# Calculated distance to the site's neighbours and change in volume per atom of point defects in crystals that contain selenium

For 9 point defects in crystals that contain selenium, the distance to the site's neighbours and change in volume per atom were calculated with PBEsol+D3 in SIESTA. The results are given in the following table.

```json
[
  {"crystal": "Bi2SeO2", "crystal structure": "I4/mmm", "defect": "10% Ga", "mean distance to neighbours (Å)": 1.929, "change in volume (%)": -1.259},
  {"crystal": "Zn3Cd5Se4S4", "crystal structure": "Cm", "defect": "20% Ga", "mean distance to neighbours (Å)": 2.395, "change in volume (%)": -1.690},
  {"crystal": "ZnHgSe2", "crystal structure": "R3m", "defect": "14.3% Ga, −1% biaxial strain in the (0001) plane", "mean distance to neighbours (Å)": 2.442, "change in volume (%)": -0.417},
  {"crystal": "Hg8Se3S5", "crystal structure": "P3m1", "defect": "20% As", "mean distance to neighbours (Å)": 2.550, "change in volume (%)": 0.770},
  {"crystal": "Cu3PSe4", "crystal structure": "Pmn2_1", "defect": "16.7% Hg", "mean distance to neighbours (Å)": 2.658, "change in volume (%)": 4.672},
  {"crystal": "ZnCd3Se2S2", "crystal structure": "R3m", "defect": "25% Cl", "mean distance to neighbours (Å)": 2.739, "change in volume (%)": 3.049},
  {"crystal": "MgCdSe2", "crystal structure": "P6_3mc", "defect": "25% Br", "mean distance to neighbours (Å)": 2.817, "change in volume (%)": 8.318},
  {"crystal": "SnSeS", "crystal structure": "P6_3mc", "defect": "25% Sb, +1.6% biaxial strain in the (0001) plane", "mean distance to neighbours (Å)": 2.906, "change in volume (%)": 0.377},
  {"crystal": "Bi2Te2Se", "crystal structure": "P2/m", "defect": "25% I", "mean distance to neighbours (Å)": 3.328, "change in volume (%)": 2.161}
]
```

At 3.328 Å, the distance to the site's neighbours of Bi2Te2Se with 25% I is the largest in this set. That of Bi2SeO2 with 10% Ga, at 1.929 Å, is the smallest. As a rule, though not without exceptions, the crystals with the larger change in volume per atom are also those with the larger distance to the site's neighbours. One exception is Cu3PSe4 with 16.7% Hg, compared with SnSeS with 25% Sb. Although the change in volume per atom of Cu3PSe4 with 16.7% Hg is larger (4.672 % against 0.377 %), its distance to the site's neighbours (2.658 Å) is smaller than that of SnSeS with 25% Sb (2.906 Å).